## Net spin moments per atom for crystals of space group F-43m

For 8 crystals of space group F-43m, FLEUR calculations at the PBEsol level give the net spin moments per atom shown below. The mean atomic mass is not a calculated result. It follows from the formula.

| crystal | net moment per atom (μB) | mean atomic mass (u) |
|---|---|---|
| MgMn2Co | 1.75 | 48 |
| AlMo4S8 | 0.04 | 51 |
| MnNiRhGe | 1.03 | 72 |
| TbYNi4 | 1.00 | 80 |
| ErYGaCd | 0.61 | 110 |
| ErYCdAg | 0.60 | 119 |
| ErYInCd | 0.60 | 121 |
| EuCdHgPd | 1.73 | 143 |

The largest net spin moment per atom belongs to MgMn2Co (1.75 μB), the smallest to AlMo4S8 (0.04 μB). No clear link between mean atomic mass and net spin moment per atom appears here.